Computed values of the density and Fermi velocity are given for 16 crystals of two elements. We used MS2 within GPAW.

```json
[
  {"crystal": "TaP", "structure": "rock salt", "density (g/cm³)": 11.0, "mean Fermi velocity (×10⁵ m/s)": 7.403},
  {"crystal": "AlCo", "structure": "CsCl type", "density (g/cm³)": 6.3, "mean Fermi velocity (×10⁵ m/s)": 2.723},
  {"crystal": "CuRu2", "structure": "fluorite", "density (g/cm³)": 10.1, "mean Fermi velocity (×10⁵ m/s)": 3.540},
  {"crystal": "ScSb", "structure": "rock salt", "density (g/cm³)": 5.6, "mean Fermi velocity (×10⁵ m/s)": 7.208},
  {"crystal": "NbS", "structure": "NiAs type", "density (g/cm³)": 6.7, "mean Fermi velocity (×10⁵ m/s)": 5.599},
  {"crystal": "SnC", "structure": "rock salt", "density (g/cm³)": 8.2, "mean Fermi velocity (×10⁵ m/s)": 6.466},
  {"crystal": "CoPt", "structure": "P4/mmm", "density (g/cm³)": 15.8, "mean Fermi velocity (×10⁵ m/s)": 5.015},
  {"crystal": "CeO", "structure": "rock salt", "density (g/cm³)": 8.7, "mean Fermi velocity (×10⁵ m/s)": 2.117},
  {"crystal": "ScCu", "structure": "CsCl type", "density (g/cm³)": 5.3, "mean Fermi velocity (×10⁵ m/s)": 5.133},
  {"crystal": "YAs", "structure": "CsCl type", "density (g/cm³)": 6.1, "mean Fermi velocity (×10⁵ m/s)": 3.811},
  {"crystal": "VS", "structure": "WC type", "density (g/cm³)": 5.2, "mean Fermi velocity (×10⁵ m/s)": 3.499},
  {"crystal": "ZrS", "structure": "P4/nmm", "density (g/cm³)": 5.8, "mean Fermi velocity (×10⁵ m/s)": 5.030},
  {"crystal": "MgPd", "structure": "CsCl type", "density (g/cm³)": 6.9, "mean Fermi velocity (×10⁵ m/s)": 5.937},
  {"crystal": "CuAu", "structure": "P4/mmm", "density (g/cm³)": 15.2, "mean Fermi velocity (×10⁵ m/s)": 9.568},
  {"crystal": "Li3Au", "structure": "Fm-3m", "density (g/cm³)": 5.9, "mean Fermi velocity (×10⁵ m/s)": 7.289},
  {"crystal": "Mn3Ge", "structure": "Cu3Au type", "density (g/cm³)": 8.1, "mean Fermi velocity (×10⁵ m/s)": 1.843}
]
```

Knowing the density of a crystal here does not indicate its Fermi velocity in any clear way. SnC and Mn3Ge have nearly the same density, at 8.2 g/cm³ and 8.1 g/cm³. Their Fermi velocities differ clearly, at 6.466 ×10⁵ m/s and 1.843 ×10⁵ m/s.